Here we give the band gap and volume per atom of 12 crystals of space group R-3. The values come from PBE calculations in SIESTA 5.4.2. Unlike the other columns, the mean atomic mass follows directly from the formula.

```
crystal	band gap (eV)	mean atomic mass (u)	volume per atom (Å³)
TiCrO3	0.0	29.6	10.174
MgCdC2O6	3.5	25.7	10.771
GeSn3O8	0.3	46.4	11.180
ZnSnO3	1.1	46.4	12.048
TaNbAg2O6	1.5	58.6	12.489
La2TiZnO6	3.1	48.7	12.633
LaMg2SbO6	2.8	40.5	13.559
CaSc2SnO6	3.5	34.5	13.645
Ba2LaSbO6	3.3	63.1	16.824
Li2TaNbS6	0.0	48.0	19.197
PdPt3Sb8	0.0	138.8	23.833
PdPt3Bi8	0.0	197.0	26.878
```

The volume per atom is largest for PdPt3Bi8 (26.878 Å³) and smallest for TiCrO3 (10.174 Å³). The mean atomic mass and the volume per atom tend to rise together. A higher mean atomic mass usually comes with a larger volume per atom.

Compare TaNbAg2O6 and CaSc2SnO6: mean atomic mass 58.6 u and 34.5 u, volume per atom 12.489 Å³ and 13.645 Å³. Here the crystal with the higher mean atomic mass has the smaller volume per atom, against the trend. The volume per atom averages 12.591 Å³ over the 9 crystals that contain oxygen. Over the other crystals it averages 23.303 Å³. A calculated result does not mean the crystal can be made. Some of the crystals here are known only on paper.